The following table lists 12 point defects in crystals that contain mercury together with their distance to the site's neighbours and change in volume per atom, values that were obtained from MACE-MPA-0 calculations carried out in MACE 0.3.16.

| crystal | crystal structure | defect | mean distance to neighbours (Å) | change in volume (%) |
|---|---|---|---|---|
| K4HgP2 | R-3m | Na-doped, cell of 28 atoms | 3.56 | -1.6 |
| CdHgTeSe | Pmm2 | 25% Br | 3.09 | 2.1 |
| HgZnTe2 | P3m1 | 11.1% Bi | 3.05 | 1.8 |
| Mg5Hg3 | P6_3/mcm | Zn-doped, cell of 32 atoms | 3.02 | -0.9 |
| CsHgSb | P6_3/mmc | 25% Sn | 2.85 | 1.5 |
| BeCdHgSe3 | P3m1 | Li-doped, cell of 24 atoms | 2.69 | 5.5 |
| ZnCdHg2Te4 | Pmm2 | 25% As | 2.61 | -5.3 |
| HgSe | zinc blende | As-doped, cell of 32 atoms | 2.60 | -0.4 |
| Ga2HgS4 | I-4 | Cd-doped, cell of 35 atoms | 2.57 | -0.2 |
| KHgAs | P6_3/mmc | Al-doped, cell of 24 atoms | 2.50 | -1.5 |
| CaHgGeSe3 | P-6 | Al-doped, cell of 36 atoms | 2.31 | -1.1 |
| HgGeO3 | R32 | N-doped, cell of 30 atoms | 2.01 | -0.1 |

Of all the crystals listed, Na-doped K4HgP2 shows the largest distance to the site's neighbours (3.56 Å), while the smallest distance to the site's neighbours belongs to N-doped HgGeO3 (2.01 Å). No clear relation between the distance to the site's neighbours and the change in volume per atom emerges from these results. ZnCdHg2Te4 with 25% As and Cd-doped Ga2HgS4 have nearly the same distance to the site's neighbours, 2.61 Å and 2.57 Å, yet their values of change in volume per atom differ clearly, at -5.3 % and -0.2 %.